Computed values of band gap, density and mean nearest-neighbour distance for crystals that contain yttrium

For 10 crystals that contain yttrium, the band gap, density and mean nearest-neighbour distance were computed at the PBE level with Quantum ESPRESSO 7.5. The results are collected in the table. No calculation is required for the mean atomic mass, which is determined by the formula. With PBE, band gaps are usually obtained smaller than those measured.

```
crystal	structure	band gap (eV)	density (g/cm³)	mean nearest-neighbour distance (Å)	mean atomic mass (u)
Y3GaC	Pm-3m	0.0	5.04	2.631	69.7
YAl8Ni4	I4/mmm	0.0	4.75	2.581	41.5
Y4PN3	Pm-3m	0.0	5.25	2.568	53.6
YNi2Ge2	I4/mmm	0.0	7.18	2.515	70.3
Y3In2N5	Immm	1.5	6.70	2.380	56.6
Y2GaN3	P-3m1	1.0	6.14	2.332	48.3
Y2Re4SiGeC2	Amm2	0.0	10.90	2.212	104.7
Y2GaN3	P3m1	0.6	4.95	2.118	48.3
YScO3	R3c	4.6	4.62	2.108	36.4
YVO4	I4_1/amd	2.9	4.15	1.821	34.0
```

Crystals with a larger band gap tend to have a smaller mean nearest-neighbour distance. This tendency is not followed by Y3In2N5 and Y2Re4SiGeC2. Although Y3In2N5 has the larger band gap (1.5 eV against 0.0 eV), its mean nearest-neighbour distance is larger (2.380 Å against 2.212 Å).